Using PBEsol in Quantum ESPRESSO 7.5, we calculated the formation energy and density of states near the Fermi level of 14 crystals of space group Cm that contain tin, and the results are collected in the table below. The figure for mean atomic mass is no product of the calculations: the formula fixes it.

```
crystal     mean atomic mass (u)  formation energy (eV/atom)  DOS within 0.2 eV of the Fermi level (states/eV per atom)
Al3AgSn                    61.51                        0.06                                                      0.395
HfSi3SnC3                  52.19                        0.17                                                      0.262
Ni3Sn2Sb2                  93.86                       -0.24                                                      0.413
SiSn                       73.40                        0.15                                                      0.070
Ni3Sn2Bi2                 118.78                       -0.13                                                      0.451
SnC7                       25.35                        0.71                                                      0.216
SiSn2C                     69.38                        0.54                                                      0.194
Si3Ge2SnC2                 46.53                        0.28                                                      0.245
Au3Sn2Sb2                 153.12                       -0.06                                                      0.406
In3AgSn                   114.21                        0.02                                                      0.415
AgSnSb3                   118.37                        0.14                                                      0.489
In3AuSn                   132.03                       -0.07                                                      0.372
Sn9C                      108.04                        0.29                                                      0.146
Si3GeSnC3                  38.95                        0.45                                                      0.071
```

The density of states near the Fermi level spans the range from 0.070 states/eV per atom for SiSn to 0.489 states/eV per atom for AgSnSb3. As a loose trend, the density of states near the Fermi level is lower in those crystals whose formation energy is higher.

One pair that breaks the pattern is SnC7 and SiSn. Although SnC7 has a higher formation energy (0.71 eV/atom, compared with 0.15 eV/atom for SiSn), its density of states near the Fermi level is higher (0.216 states/eV per atom, compared with 0.070 states/eV per atom). Those 5 crystals that contain silicon come out at 0.168 states/eV per atom for the mean density of states near the Fermi level, and the remaining crystals at 0.367 states/eV per atom. Calculations of this kind cannot tell us whether all of these crystals can actually be made, and some of them exist only on paper.